Below are the ionisation energy, band gap and electron affinity of 17 films with (11-20) faces. All values were calculated with HSE06@PBE using GPAW. The crystal structures were relaxed beforehand with r2SCAN.

| crystal | crystal structure | film | ionisation energy (eV) | band gap (eV) | electron affinity (eV) |
|---|---|---|---|---|---|
| Cs2O(11-20) | R-3m | 4.1 Å | 3.12 | 1.976 | 1.142 |
| Ca2BrN(11-20) | R-3m | 3.7 Å | 3.68 | 1.967 | 1.715 |
| RbYS2(11-20) | R-3m | 6.1 Å | 4.76 | 3.011 | 1.747 |
| SiGe(11-20) | wurtzite | 7.9 Å, H-capped | 5.10 | 2.325 | 2.778 |
| NaBiS2(11-20) | R-3m | 12.2 Å | 5.27 | 2.371 | 2.899 |
| KLuS2(11-20) | R-3m | 8.0 Å | 5.43 | 3.655 | 1.777 |
| AlGaInAs3(11-20) | P3m1 | 8.2 Å | 5.47 | 1.783 | 3.690 |
| AlAs(11-20) | wurtzite | 18.0 Å | 5.68 | 2.174 | 3.508 |
| InAlN2(11-20) | P3m1 | 8.3 Å | 5.99 | 1.803 | 4.191 |
| MgZnTe2(11-20) | P3m1 | 6.6 Å | 6.08 | 3.045 | 3.031 |
| AlInAsP(11-20) | P3m1 | 4.1 Å | 6.08 | 2.733 | 3.351 |
| SiC(11-20) | wurtzite | 4.6 Å, H-capped | 6.13 | 4.718 | 1.409 |
| AlP(11-20) | wurtzite | 3.9 Å | 6.47 | 3.054 | 3.412 |
| MgSe(11-20) | wurtzite | 4.2 Å | 7.03 | 4.036 | 2.997 |
| CdZnS2(11-20) | P3m1 | 3.9 Å | 7.05 | 3.718 | 3.332 |
| MgCdS2(11-20) | R3m | 4.1 Å | 7.11 | 3.783 | 3.328 |
| Al2O3(11-20) | R3m | 7.5 Å | 7.99 | 5.037 | 2.955 |

As a rough rule here, the larger the band gap, the higher the ionisation energy. A case that breaks the pattern is RbYS2(11-20) next to InAlN2(11-20). Its band gap is larger, 3.011 eV compared with 1.803 eV, and still its ionisation energy is lower, 4.76 eV compared with 5.99 eV. The band gap ranges from 1.783 eV for AlGaInAs3(11-20) up to 5.037 eV for Al2O3(11-20).